Listed here are the band gap, ionisation energy and electron affinity of 18 sheets that contain hafnium. All values were obtained from LDA calculations run in GPAW. The crystal structures had been relaxed beforehand with r2SCAN+D3(BJ), a different method from the one used here.

| crystal | form | band gap (eV) | ionisation energy (eV) | electron affinity (eV) |
|---|---|---|---|---|
| HfS3 | 2 layers | 0.884 | 6.04 | 5.153 |
| ZrHfSn2S8 | single layer | 1.188 | 6.78 | 5.593 |
| Zr2Hf3S10 | single layer | 0.997 | 6.56 | 5.559 |
| ZrHfSe3S | 2 layers | 0.395 | 5.89 | 5.496 |
| Hf2SnS6 | 2 layers | 0.877 | 6.73 | 5.849 |
| Hf2TiS6 | single layer | 0.528 | 6.35 | 5.819 |
| Hf3SeS5 | 2 layers | 0.897 | 6.38 | 5.482 |
| ZrHf2Se4S2 | 2 layers | 0.578 | 5.93 | 5.353 |
| HfSe2 | single layer | 0.469 | 5.72 | 5.247 |
| ZrHf2Se2S4 | single layer | 0.798 | 6.17 | 5.372 |
| Hf2Se3S | 2 layers | 0.470 | 5.86 | 5.393 |
| HfSn2S6 | 2 layers | 0.792 | 6.72 | 5.933 |
| Hf2TeSeS2 | single layer | 0.000 | 5.20 | 5.154 |
| HfTiSe2S2 | single layer | 0.000 | 5.75 | 5.687 |
| HfS2 | 3 layers | 1.047 | 6.51 | 5.461 |
| ZrHfSe4 | single layer | 0.355 | 5.74 | 5.385 |
| HfSnS4 | single layer | 0.212 | 6.73 | 6.514 |
| ZrHf2Se6 | 2 layers | 0.330 | 5.74 | 5.407 |

Where a crystal has a larger band gap than another, its ionisation energy is in most cases higher as well. Exceptions exist, such as HfS3 compared with HfSnS4. The band gap of HfS3 (0.884 eV) is larger than that of HfSnS4 (0.212 eV), but its ionisation energy (6.04 eV) is lower than 6.73 eV. Of the crystals listed, 10 contain selenium. Their mean band gap is 0.429 eV, against 0.816 eV for the remainder.